A table of longitudinal speed of sound, density and maximum zone-centre phonon frequency without LO shift for crystals that contain copper

Each row of the table is one of 16 crystals that contain copper. The longitudinal speed of sound, density and maximum zone-centre phonon frequency without LO shift are given for each. The calculations used PBE and were run in the unnamed code.

| crystal | structure | longitudinal speed of sound (km/s) | density (g/cm³) | max. phonon at Γ, no LO shift (cm⁻¹) |
|---|---|---|---|---|
| CuSn4 | Ccce | 3.144 | 7.239 | 145.70 |
| Cu3Au5Sn8 | C2/m | 3.292 | 9.985 | 188.59 |
| CuAuSn2 | P-3m1 | 3.405 | 9.630 | 190.15 |
| InCuSe2 | I-42d | 3.871 | 5.492 | 196.92 |
| InCu7O4 | C2/m | 3.941 | 5.862 | 626.28 |
| Cu3Se2S | Cmcm | 4.250 | 5.538 | 289.20 |
| LiIn2CuS4 | I-4 | 4.421 | 3.949 | 364.80 |
| LaInCu2O4 | C2/m | 4.971 | 5.636 | 623.85 |
| LuInCu2O4 | P-3m1 | 4.974 | 6.843 | 699.90 |
| Ti3Ta3Cu2Ru4 | P-3m1 | 5.184 | 11.090 | 236.74 |
| InCuO2 | P6_3/mmc | 5.236 | 6.138 | 676.43 |
| Ti2CuAg | P4mm | 5.282 | 7.005 | 291.04 |
| TiAlCu2 | P4mm | 5.482 | 6.011 | 298.75 |
| Ga2InCuO4 | P-6m2 | 5.847 | 6.448 | 681.81 |
| ScGaCu2O4 | P-3m1 | 6.300 | 5.192 | 713.09 |
| ScAlCu2O4 | P-3m1 | 6.875 | 4.687 | 731.65 |

There is a trend here. As the maximum zone-centre phonon frequency without LO shift goes up, the longitudinal speed of sound tends to go up too. Expect some exceptions. The trend does not hold for every pair. Compare InCu7O4 with Ti3Ta3Cu2Ru4. The maximum zone-centre phonon frequency without LO shift of InCu7O4 is 626.28 cm⁻¹, that of Ti3Ta3Cu2Ru4 is 236.74 cm⁻¹. But the longitudinal speed of sound of InCu7O4 is lower, at 3.941 km/s against 5.184 km/s. A further case is LuInCu2O4 versus TiAlCu2. LuInCu2O4 has the higher maximum zone-centre phonon frequency without LO shift, 699.90 cm⁻¹ compared with 298.75 cm⁻¹. Even so, its longitudinal speed of sound is lower. It comes to 4.974 km/s, while TiAlCu2 has 5.482 km/s.